### Computed values for films that contain oxygen: ionisation energy, maximum atomic spin moment, electron affinity and band gap

Below, the ionisation energy, maximum atomic spin moment, electron affinity and band gap of 7 films that contain oxygen are shown. These values were obtained from HSE06 calculations in the unnamed code.

```
crystal         crystal structure    film  ionisation energy (eV)  max. spin moment of an atom (μB)  electron affinity (eV)  band gap (eV)
Mg4VO5(001)                  I4/m   4.2 Å                     3.0                               2.4                    1.50           1.46
Nb2Cu3O8(001)                 P-1  11.5 Å                     8.7                               0.8                    5.66           3.01
NiMoO4(110)                  Cmcm  14.1 Å                     6.3                               1.8                    3.28           3.06
CuWO4(001)                   P2/c   5.0 Å                     8.7                               0.8                    5.47           3.20
MgVO3(010)                   Cmcm  20.3 Å                     6.7                               0.8                    3.07           3.59
Ba2CuP2O8(001)               C2/m   6.6 Å                     6.7                               0.8                    3.01           3.65
CoAs2O6(10-11)              P-31m   6.1 Å                     8.4                               2.7                    4.65           3.77
```

Of all entries, the electron affinity of Nb2Cu3O8(001) is largest (5.66 eV). That of Mg4VO5(001) is smallest (1.50 eV). In most cases, a larger electron affinity goes with a higher ionisation energy. Exceptions may occur. NiMoO4(110) is an exception. Its electron affinity is larger than that of Ba2CuP2O8(001) (3.28 eV against 3.01 eV). Yet its ionisation energy, 6.3 eV, is lower than that of Ba2CuP2O8(001), 6.7 eV.